Below are 10 crystals of the CsCl type. Their density and volume per atom were calculated with CHGNet 0.3.0. The program was the chgnet package. The mean atomic mass is not a result of the calculations. It follows from the formula.

```
crystal  mean atomic mass (u)  density (g/cm³)  volume per atom (Å³)
MnAl                     41.0            5.271                  12.9
ZrRu                     96.1            9.056                  17.6
TiOs                    119.0           13.306                  14.9
NiSn                     88.7            8.958                  16.4
LaHg                    169.8            9.334                  30.2
TiRu                     74.5            8.419                  14.7
RuSi                     64.6            8.460                  12.7
ZnNi                     62.0            8.544                  12.1
HfCo                    118.7           12.486                  15.8
HfRu                    139.8           13.562                  17.1
```

The volume per atom and the mean atomic mass tend to rise together. There may be exceptions. Compare ZrRu with TiOs. ZrRu has a volume per atom of 17.6 Å³, TiOs one of 14.9 Å³. Still, ZrRu has a lower mean atomic mass, with 96.1 u against 119.0 u. The volume per atom has no steady trend in the series TiRu 14.7 Å³, ZrRu 17.6 Å³, HfRu 17.1 Å³. Here one element is replaced by heavier members of its group. The volume per atom ranges from 12.1 Å³ for ZnNi to 30.2 Å³ for LaHg.